We calculated the Debye temperature, volume per atom and Young's modulus of 7 crystals of space group Fm-3m that contain oxygen with r2SCAN, running the calculations in VASP. The table gathers the results.

```json
[
  {"crystal": "Ba2YNbO6", "elastic Debye temperature (K)": 501.01, "volume per atom (Å³)": 15.13, "Young's modulus (GPa)": 214},
  {"crystal": "Sr2LuFeO6", "elastic Debye temperature (K)": 509.18, "volume per atom (Å³)": 12.69, "Young's modulus (GPa)": 215},
  {"crystal": "SrGe2PbO6", "elastic Debye temperature (K)": 590.81, "volume per atom (Å³)": 11.22, "Young's modulus (GPa)": 314},
  {"crystal": "Ba2BiAsO6", "elastic Debye temperature (K)": 420.11, "volume per atom (Å³)": 14.49, "Young's modulus (GPa)": 184},
  {"crystal": "Cs2NbSbO6", "elastic Debye temperature (K)": 573.83, "volume per atom (Å³)": 13.96, "Young's modulus (GPa)": 292},
  {"crystal": "BaCaNb2O6", "elastic Debye temperature (K)": 546.73, "volume per atom (Å³)": 13.30, "Young's modulus (GPa)": 226},
  {"crystal": "Ba2TiPbO6", "elastic Debye temperature (K)": 476.36, "volume per atom (Å³)": 14.18, "Young's modulus (GPa)": 223}
]
```

Start by finding the ends of the range. Ba2YNbO6 has the largest volume per atom in the table, 15.13 Å³, and SrGe2PbO6 has the smallest volume per atom, 11.22 Å³. A crystal with a higher Debye temperature will, more often than not, have a smaller volume per atom.

Cs2NbSbO6 and Sr2LuFeO6 run against this tendency. Cs2NbSbO6 has the higher Debye temperature of the two (573.83 K and 509.18 K), while its volume per atom is larger (13.96 Å³ and 12.69 Å³). A mean volume per atom of 14.28 Å³ for the 4 crystals that contain barium stands against 12.62 Å³ for all the others.